Crystals that contain iodine: band gaps

The values in the following table are the band gaps of 10 crystals that contain iodine. I obtained them from PBE calculations carried out in the unnamed code. Of the quantities listed, only the mean atomic mass is not a calculated value, because it is given by the formula.

```json
[
  {"crystal": "PbI2", "structure": "R-3m", "band gap (eV)": 2.5, "mean atomic mass (u)": 153.7},
  {"crystal": "Hg3SI", "structure": "P4mm", "band gap (eV)": 0.0, "mean atomic mass (u)": 152.1},
  {"crystal": "SrAgI3", "structure": "P4/mmm", "band gap (eV)": 0.0, "mean atomic mass (u)": 115.2},
  {"crystal": "NaAg2I3", "structure": "P-3m1", "band gap (eV)": 0.0, "mean atomic mass (u)": 103.2},
  {"crystal": "Ga3I2", "structure": "P-6m2", "band gap (eV)": 0.0, "mean atomic mass (u)": 92.6},
  {"crystal": "Ga3I", "structure": "Cu3Au type", "band gap (eV)": 0.0, "mean atomic mass (u)": 84.0},
  {"crystal": "KI", "structure": "P6_3/mmc", "band gap (eV)": 3.8, "mean atomic mass (u)": 83.0},
  {"crystal": "KI", "structure": "P4/mmm", "band gap (eV)": 3.3, "mean atomic mass (u)": 83.0},
  {"crystal": "KI", "structure": "P2_13", "band gap (eV)": 3.1, "mean atomic mass (u)": 83.0},
  {"crystal": "K2ICl", "structure": "R-3m", "band gap (eV)": 3.7, "mean atomic mass (u)": 60.1}
]
```

A mean band gap of 3.5 eV for the 4 crystals that contain potassium stands against a mean of 0.4 eV for all others. On the whole, the mean atomic mass is lower where the band gap is larger. The tendency does not hold for PbI2 and NaAg2I3: with 2.5 eV the band gap of PbI2 is larger than the 0.0 eV of NaAg2I3, while the mean atomic mass of PbI2, 153.7 u, is higher than that of NaAg2I3, 103.2 u.